We ran SevenNet-l3i5 calculations in SevenNet for 13 crystals of space group Pm-3m. The table shows the resulting longitudinal speed of sound and shear modulus.

```
crystal   longitudinal speed of sound (km/s)  shear modulus (GPa)
La3GaO                                  3.64                 18.5
MgZn3Se4                                4.44                 31.8
GaW3C                                   4.51                 48.5
As                                      4.79                 43.6
MgCd3O4                                 5.36                 50.0
Hf3NbN4                                 5.73                101.5
Mn4N                                    6.30                 87.6
Zr3InN4                                 7.09                 96.7
CeZr3O8                                 7.26                 89.0
Zr3NbN4                                 7.42                113.8
HfTi3N4                                 7.70                135.7
LaB6                                    7.84                 84.7
Ti3NbN4                                 8.74                122.3
```

Of all entries, HfTi3N4 has the highest shear modulus, 135.7 GPa. La3GaO has the lowest one, 18.5 GPa. Crystals with a higher longitudinal speed of sound mostly have a higher shear modulus as well.

LaB6 and Hf3NbN4 go against this tendency. LaB6 has the higher longitudinal speed of sound (7.84 km/s against 5.73 km/s), but its shear modulus is lower (84.7 GPa against 101.5 GPa). HfTi3N4 and LaB6 have nearly the same longitudinal speed of sound, 7.70 km/s and 7.84 km/s. Their shear modulus differs clearly: 135.7 GPa against 84.7 GPa. In the series Ti3NbN4 122.3 GPa, Zr3NbN4 113.8 GPa, Hf3NbN4 101.5 GPa, each heavier element gives a smaller value of shear modulus. The mean shear modulus is 109.6 GPa for the 6 crystals that contain nitrogen. It is 52.3 GPa for all other entries.